For 6 crystals of space group P4_2/mnm, the shear modulus, Grüneisen parameter and minimum optical phonon frequency were calculated with PBEsol using Quantum ESPRESSO, and the results are given below.

```json
[
  {"crystal": "BeO", "shear modulus (GPa)": 128.0, "Grüneisen parameter at 300 K": 0.88, "min. optical phonon at Γ (cm⁻¹)": 181},
  {"crystal": "GaN", "shear modulus (GPa)": 87.5, "Grüneisen parameter at 300 K": 0.76, "min. optical phonon at Γ (cm⁻¹)": 76},
  {"crystal": "AlN", "shear modulus (GPa)": 96.5, "Grüneisen parameter at 300 K": 0.70, "min. optical phonon at Γ (cm⁻¹)": 141},
  {"crystal": "Ge", "shear modulus (GPa)": 34.5, "Grüneisen parameter at 300 K": 0.66, "min. optical phonon at Γ (cm⁻¹)": 48},
  {"crystal": "InP", "shear modulus (GPa)": 22.2, "Grüneisen parameter at 300 K": 0.49, "min. optical phonon at Γ (cm⁻¹)": 18},
  {"crystal": "MgS", "shear modulus (GPa)": 8.0, "Grüneisen parameter at 300 K": 0.34, "min. optical phonon at Γ (cm⁻¹)": 42}
]
```

The minimum optical phonon frequency and the shear modulus largely increase together: the higher the shear modulus, the higher the minimum optical phonon frequency in most cases. Against this tendency, the minimum optical phonon frequency of InP (18 cm⁻¹) is lower than that of MgS (42 cm⁻¹), even though the shear modulus of InP (22.2 GPa) is higher than that of MgS (8.0 GPa). At the upper end of the range of minimum optical phonon frequency lies BeO with 181 cm⁻¹. At the lower end lies InP with 18 cm⁻¹.